The table below gives calculated band gaps for 9 crystals that contain sulfur, obtained with PBE+D3 as implemented in PySCF 2.15.1. All structures were relaxed with PBE in an earlier step, and were not relaxed again for these calculations. Please note that the mean atomic mass is fixed by the formula alone and is not one of the calculated quantities.

<table>
<tr><th>crystal</th><th>structure</th><th>mean atomic mass (u)</th><th>band gap (eV)</th></tr>
<tr><td>LaCuSO</td><td>P4/nmm</td><td>63</td><td>1.77</td></tr>
<tr><td>CdS</td><td>wurtzite</td><td>72</td><td>1.09</td></tr>
<tr><td>CdS</td><td>zinc blende</td><td>72</td><td>1.05</td></tr>
<tr><td>Ag4GeCS6</td><td>Cm</td><td>59</td><td>0.62</td></tr>
<tr><td>Cd3HgSeS3</td><td>Pm</td><td>89</td><td>0.45</td></tr>
<tr><td>Zn4Te2SeS</td><td>Pm</td><td>78</td><td>0.37</td></tr>
<tr><td>Ag2GeS3</td><td>Cmc2_1</td><td>64</td><td>0.36</td></tr>
<tr><td>Cd3HgSe2S2</td><td>Pm</td><td>95</td><td>0.33</td></tr>
<tr><td>Hg4Te2SeS</td><td>Pm</td><td>146</td><td>0.00</td></tr>
</table>

Across the set, band gap ranges from 0.00 eV for Hg4Te2SeS to 1.77 eV for LaCuSO. On the whole, mean atomic mass and band gap move in opposite directions: where the mean atomic mass is higher, the band gap tends to be smaller. CdS (wurtzite) and Ag4GeCS6 go against this tendency. The mean atomic mass of CdS (wurtzite) is higher (72 u compared with 59 u), but its band gap, at 1.09 eV, is larger than the 0.62 eV of Ag4GeCS6.

Users should expect the PBE+D3 band gaps to be smaller, as a rule, than measured values.